## Computed maximum atomic spin moments of crystals that contain vanadium

We calculated maximum atomic spin moments for 6 crystals that contain vanadium. The runs used GAM in VASP. Results are in the table. Geometry relaxation was done with a different method, r2SCAN, before these calculations. Unlike the other columns, mean atomic mass is not a calculated value. It is set by the formula.

| crystal | structure | mean atomic mass (u) | max. spin moment of an atom (μB) |
|---|---|---|---|
| V2MnGaCo4 | I4mm | 57.78 | 3.360 |
| V3GaCo4 | I4/mmm | 57.29 | 1.303 |
| VO2 | P4_2/mnm | 27.65 | 1.165 |
| TiV3O8 | Immm | 27.39 | 1.135 |
| TiVO4 | I4_1md | 27.13 | 1.096 |
| Ti3VO8 | Immm | 26.88 | 1.039 |

- The maximum atomic spin moment ranges from 1.039 μB for Ti3VO8 to 3.360 μB for V2MnGaCo4.
- Every crystal holds the same rank in maximum atomic spin moment as in mean atomic mass.
- For crystals that contain titanium (3 of them), the average maximum atomic spin moment is 1.090 μB. For the others it is 1.943 μB.